**Calculated formation energy and density for crystals of three elements**

Calculated formation energy and density of 9 crystals of three elements. Method PET-OMAD-S, program UPET 0.3.1.

```
crystal    structure  formation energy (eV/atom)  density (g/cm³)
MgCdTe2        I-42d                     -0.5989            4.818
AlInS2          C2/c                     -0.8050            3.688
Zn5Te3Se2         Cm                     -0.4970            5.621
Na2Cd3S4       P-43m                     -0.7119            3.829
SiGe2Pb         Ima2                      0.2209            6.077
Zn3SeS2         Imm2                     -0.7718            4.645
ZrSi5C6           R3                     -0.1376            3.756
InAsN2         P-4m2                      0.4556            6.253
BaPdTe        I4_1md                     -1.1593            7.169
```

Formation energy and density show no clear relation in this table.